# Crystals of space group I4/mmm: calculated degree of spin polarisation near the Fermi level, net spin moment per atom and density of states near the Fermi level

The table below summarises the degree of spin polarisation near the Fermi level, net spin moment per atom and density of states near the Fermi level of 11 crystals of space group I4/mmm. All values were obtained from PBE calculations performed in Quantum ESPRESSO 7.5.

| crystal | degree of spin polarisation (%) | net moment per atom (μB) | DOS within 0.2 eV of the Fermi level (states/eV per atom) |
|---|---|---|---|
| TiAu3 | 8.28 | 0.08 | 0.75 |
| Ni3Pt2 | 65.31 | 0.52 | 1.61 |
| Ru2Ge3 | 12.75 | 0.20 | 0.65 |
| CaCo2As2 | 20.29 | 0.28 | 0.56 |
| FeCo2Pt2 | 57.98 | 1.43 | 0.89 |
| Fe4CoPt3 | 61.65 | 1.76 | 0.83 |
| Fe4Co | 5.71 | 2.36 | 0.53 |
| Fe4Pd | 68.25 | 2.25 | 0.90 |
| LaMn2Ge2 | 34.60 | 0.83 | 0.68 |
| Mn2Au | 13.67 | 2.34 | 0.65 |
| Ni3Pd2 | 72.12 | 0.53 | 1.59 |

Across the table, the density of states near the Fermi level spans from 0.53 states/eV per atom in Fe4Co up to 1.61 states/eV per atom in Ni3Pt2. In broad terms, the degree of spin polarisation near the Fermi level tends to be higher where the density of states near the Fermi level is higher. Comparing TiAu3 with CaCo2As2 illustrates a departure from the trend. With a density of states near the Fermi level of 0.75 states/eV per atom against 0.56 states/eV per atom, TiAu3 might be expected to follow the pattern, yet its degree of spin polarisation near the Fermi level of 8.28 % is lower than the 20.29 % found for CaCo2As2.